## Table of surface energy and band gap for films that contain selenium

The table below lists surface energy and band gap for 12 films that contain selenium, calculated with PBE in GPAW.

```
crystal,crystal structure,film,surface energy (J/m²),band gap (eV)
GaSe(10-10),NiAs type,6.5 Å,0.27,0.000
CaZn3Se4(010),Amm2,5.1 Å,0.97,0.000
Cd3TeSeS(010),Imm2,8.8 Å,0.24,1.165
SnPb4Te4Se(100),Imm2,9.1 Å,0.18,0.670
Zn4TeSe2S(11-20),P3m1,10.2 Å,0.19,1.586
Sb4Te3Se3(110),C2/m,7.0 Å,0.13,0.854
CuSe2(010),Pnnm,18.7 Å,0.14,0.000
Zn3Cd3TeSe3S2(10-10),P31m,18.9 Å,0.25,1.286
Sn2Sb2Se5(010),Cm,8.9 Å,0.18,0.192
Mg3Te2Se(10-10),P6_3mc,3.9 Å,0.26,2.656
PdTeSe(11-20),P3m1,5.9 Å,0.53,0.000
Ge2SnTe2Se(010),Cm,6.3 Å,0.28,0.763
```

Surface energy does not follow band gap in any clear way across this table. Averaged over the 8 crystals that contain tellurium, band gap is 1.123 eV. Over the other crystals it is 0.048 eV.